# Bulk modulus and elastic constant C33 across crystals that contain selenium

For 11 crystals that contain selenium, we calculated the bulk modulus and elastic constant C33. The calculations used Stillinger-Weber and were carried out in LAMMPS. The mean atomic mass is not a computed result. It follows directly from each formula.

| crystal | structure | bulk modulus (GPa) | C33 (GPa) | mean atomic mass (u) |
|---|---|---|---|---|
| Cd5Te2SeS2 | R3m | 49 | 95.9 | 96.0 |
| Zn6Te5Se | P-4m2 | 58 | 81.4 | 92.4 |
| Cd2TeSe | R3m | 47 | 86.1 | 107.8 |
| Zn5Te2SeS2 | I-4m2 | 86 | 102.5 | 72.5 |
| Cd3Te2Se | I-4m2 | 46 | 70.1 | 111.9 |
| Zn7Se5S2 | R3m | 74 | 121.9 | 65.5 |
| Cd4TeSeS2 | P3m1 | 53 | 102.7 | 90.0 |
| Hg2TeSe | P-4m2 | 46 | 62.7 | 151.9 |
| Zn4Te3Se | R3m | 64 | 101.3 | 90.4 |
| Hg6Se5S | R3 | 54 | 85.7 | 135.9 |
| Zn6Se5S | P3m1 | 69 | 117.8 | 68.3 |

Look down the table, and a pattern appears. A higher mean atomic mass generally goes with a lower elastic constant C33. Cd2TeSe and Zn6Te5Se go against this tendency. Cd2TeSe has the higher mean atomic mass, 107.8 u against 92.4 u. Yet its elastic constant C33 is higher, 86.1 GPa against 81.4 GPa.